# Crystals of three elements: density and volume per atom

The table below gives density and volume per atom for 9 crystals of three elements, calculated with PET-OMat-S using UPET. The column with the mean atomic mass was not calculated. It is simply worked out from the chemical formula.

| crystal | mean atomic mass (u) | density (g/cm³) | volume per atom (Å³) |
|---|---|---|---|
| In6Sb5As (P-4m2) | 114.39 | 5.377 | 35.325 |
| AlWSb (I4mm) | 110.86 | 10.572 | 17.413 |
| LaIn2Ni (Cmmm) | 106.81 | 7.371 | 24.061 |
| SrRu2As2 (I4/mmm) | 87.92 | 7.223 | 20.212 |
| Ni4SiGe3 (Cm) | 60.09 | 7.487 | 13.328 |
| AlIn2N3 (P-3m1) | 49.77 | 7.192 | 11.491 |
| LiSb3O8 (P2_1/c) | 41.68 | 5.868 | 11.796 |
| FeNiB2 (Pmc2_1) | 34.04 | 7.136 | 7.921 |
| V2Mn2O7 (C2/m) | 29.43 | 3.667 | 13.328 |

In6Sb5As has the largest volume per atom in the table, at 35.325 Å³. The smallest volume per atom belongs to FeNiB2, at 7.921 Å³. As a rule, the mean atomic mass is higher where the volume per atom is larger. This is a tendency, not a strict law. V2Mn2O7 and AlIn2N3 are an example where the tendency fails: the volume per atom of V2Mn2O7 is larger (13.328 Å³ against 11.491 Å³), and still its mean atomic mass, 29.43 u, is lower than the 49.77 u found for AlIn2N3. Of the crystals in the table, 3 contain indium. Their volume per atom averages 23.626 Å³, while the other crystals average 14.000 Å³.